I calculated the mean nearest-neighbour distance, band gap and density of 14 crystals of space group R-3 that contain oxygen with PBEsol in VASP and list the results in the table below.

```json
[
  {"crystal": "Na2TaOsO6", "mean nearest-neighbour distance (Å)": 2.049, "band gap (eV)": 0.000, "density (g/cm³)": 7.3},
  {"crystal": "W3SnO8", "mean nearest-neighbour distance (Å)": 2.008, "band gap (eV)": 0.000, "density (g/cm³)": 9.6},
  {"crystal": "HfTa3O8", "mean nearest-neighbour distance (Å)": 2.039, "band gap (eV)": 0.000, "density (g/cm³)": 10.9},
  {"crystal": "TiGaO3", "mean nearest-neighbour distance (Å)": 1.942, "band gap (eV)": 0.000, "density (g/cm³)": 5.4},
  {"crystal": "La2CrFeO6", "mean nearest-neighbour distance (Å)": 2.032, "band gap (eV)": 0.343, "density (g/cm³)": 6.9},
  {"crystal": "BaNi2As2O8", "mean nearest-neighbour distance (Å)": 1.858, "band gap (eV)": 1.510, "density (g/cm³)": 5.3},
  {"crystal": "MnCdC2O6", "mean nearest-neighbour distance (Å)": 1.483, "band gap (eV)": 1.719, "density (g/cm³)": 4.4},
  {"crystal": "La2TiPbO6", "mean nearest-neighbour distance (Å)": 2.099, "band gap (eV)": 2.029, "density (g/cm³)": 7.1},
  {"crystal": "Zn2SiSnO6", "mean nearest-neighbour distance (Å)": 1.923, "band gap (eV)": 2.263, "density (g/cm³)": 6.0},
  {"crystal": "HfCdO3", "mean nearest-neighbour distance (Å)": 2.075, "band gap (eV)": 2.951, "density (g/cm³)": 8.7},
  {"crystal": "Li2TaSbO6", "mean nearest-neighbour distance (Å)": 1.968, "band gap (eV)": 3.046, "density (g/cm³)": 6.5},
  {"crystal": "AlGa3O6", "mean nearest-neighbour distance (Å)": 1.905, "band gap (eV)": 3.290, "density (g/cm³)": 5.8},
  {"crystal": "MgGeO3", "mean nearest-neighbour distance (Å)": 1.902, "band gap (eV)": 3.916, "density (g/cm³)": 4.9},
  {"crystal": "La4AlGa3O12", "mean nearest-neighbour distance (Å)": 2.036, "band gap (eV)": 4.191, "density (g/cm³)": 7.1}
]
```

I observe a tendency for the mean nearest-neighbour distance to increase along with the density, with some exceptions. An exception: W3SnO8 has a higher density than La2TiPbO6 (9.6 g/cm³ against 7.1 g/cm³), yet its mean nearest-neighbour distance of 2.008 Å is smaller than the 2.099 Å of La2TiPbO6. At the upper end of the density values lies HfTa3O8 with 10.9 g/cm³. At the lower end lies MnCdC2O6 with 4.4 g/cm³. The 3 crystals that contain tantalum have a mean density of 8.2 g/cm³, against 6.5 g/cm³ for the rest.